**Table of films that contain lead with band gap, ionisation energy and electron affinity**

I computed band gap, ionisation energy and electron affinity for 9 films that contain lead with revTPSS, using VASP. The results are in the table. Structural relaxation was done separately, with r2SCAN.

```
crystal           crystal structure    film  band gap (eV)  ionisation energy (eV)  electron affinity (eV)
PbF2(001)                      Pnma  11.5 Å           4.44                   6.269                   1.825
PbSO3(010)                   P2_1/m   8.0 Å           2.73                   5.972                   3.246
PbS(001)                  rock salt   9.0 Å           1.08                   4.484                   3.407
SnPb2Se3(11-20)               P-3m1   8.6 Å           0.89                   4.379                   3.485
Mg3SnPb2Se6(010)               C2/m  18.5 Å           0.49                   3.995                   3.501
SnPb2Te2Se(100)                Imm2   8.9 Å           0.59                   4.394                   3.800
Pb5SeS4(100)                   C2/m   6.2 Å           0.78                   4.670                   3.886
PbTe(010)                 NiAs type   7.7 Å           0.73                   4.852                   4.121
Pb3Se2S(001)                   Immm  19.2 Å           0.31                   4.491                   4.181
```

A larger electron affinity tends to go with a smaller band gap, though not in every case. One exception: Pb5SeS4(100) has a larger electron affinity than Mg3SnPb2Se6(010), 3.886 eV against 3.501 eV, but its band gap is larger, 0.78 eV against 0.49 eV. Of all entries, Pb3Se2S(001) has the largest electron affinity (4.181 eV) and PbF2(001) the smallest (1.825 eV).